This table holds calculated effective hole mass and band gap for 18 crystals that contain aluminium. The calculations were done in GPAW 26.7.0 at the LDA level. We took the crystal structures from an earlier relaxation with PBE. One column, the mean atomic mass, comes from the formula rather than from the calculations.

```
crystal            hole mass (mₑ)  mean atomic mass (u)  band gap (eV)
LuAl2BiO6 (R3)              1.552                  53.4           2.88
AlInI6O18 (P3)              2.696                  45.8           3.06
Al4As3P (Cc)                0.240                  45.5           1.37
AlN (wurtzite)              0.608                  20.5           4.05
ScTa2AlO8 (Imm2)            2.076                  46.8           2.58
AlAgTe2 (I-42d)             0.208                  97.5           0.84
Al4SbAs2P (Cm)              0.224                  51.3           0.84
AlCuS2 (I-42d)              0.625                  38.7           1.46
AlBSbAs (R3m)               0.200                  58.6           0.71
Al2GaP3 (Cc)                0.288                  36.1           1.52
TaNbAl2N4O2 (P1)            2.101                  41.6           2.75
Al5GaAs2P4 (Pm)             0.272                  39.9           1.38
AlTlSiO4 (P6_3)             1.914                  46.2           4.04
Al4Sb2AsP (Pm)              0.331                  57.2           0.67
AlGa2InP4 (Pm)              0.239                  50.6           1.10
ScAlGaN3 (P3m1)             0.671                  30.6           1.24
Al4Sb2AsP (P-42m)           0.187                  57.2           0.56
LiAlO2 (P4_12_12)           2.500                  16.5           4.51
```

- As a rule, the band gap is larger where the effective hole mass is larger, though the rule is not strict.
- The tendency does not hold for ScTa2AlO8 and AlN. With 2.076 mₑ against 0.608 mₑ, ScTa2AlO8 has the larger effective hole mass, but with 2.58 eV against 4.05 eV, its band gap is smaller.
- The largest effective hole mass in the table belongs to AlInI6O18, at 2.696 mₑ. The smallest belongs to Al4Sb2AsP (P-42m), at 0.187 mₑ.
- Averaged over the 6 crystals that contain oxygen, the effective hole mass is 2.140 mₑ. The remaining crystals give a mean of 0.341 mₑ.

Calculations of this kind do not show whether all of these crystals can be made, and some of them exist only on paper.